### Effective hole mass and minimum direct gap across crystals of space group Pm

We now look at 8 crystals of space group Pm. Their effective hole mass and minimum direct gap, as given below, come from r2SCAN+rVV10 calculations carried out in VASP 6.6.1. The crystal structures were not relaxed with the same method. That step had already been done with rev-vdW-DF2. The mean atomic mass follows from the formula and does not depend on the calculations.

| crystal | hole mass (mₑ) | mean atomic mass (u) | minimum direct gap (eV) |
|---|---|---|---|
| Cr3WO12 | 2.130 | 33.24 | 1.473 |
| WMo3O12 | 1.708 | 41.48 | 2.605 |
| Ge8Se7S | 0.405 | 72.87 | 1.106 |
| WMoSeS3 | 0.741 | 75.82 | 1.686 |
| GeSnPb2S4 | 0.470 | 91.75 | 1.169 |
| Sn4TeSe2S | 0.251 | 99.06 | 0.910 |
| Sn2BiSb3Te8 | 0.055 | 130.89 | 0.298 |
| Ge2Bi3SbTe8 | 0.082 | 136.77 | 0.609 |

Cr3WO12 has the largest effective hole mass of the table, 2.130 mₑ. At the other end is Sn2BiSb3Te8, with 0.055 mₑ. There is a general tendency for the minimum direct gap to be larger in crystals whose effective hole mass is larger.

Compare Cr3WO12 with WMo3O12. Although the effective hole mass of Cr3WO12 (2.130 mₑ) is larger than that of WMo3O12 (1.708 mₑ), the minimum direct gap of Cr3WO12 (1.473 eV) is smaller than that of WMo3O12 (2.605 eV). If we separate out the 3 crystals that contain tungsten, their effective hole mass averages 1.526 mₑ. For the rest, the average is 0.253 mₑ.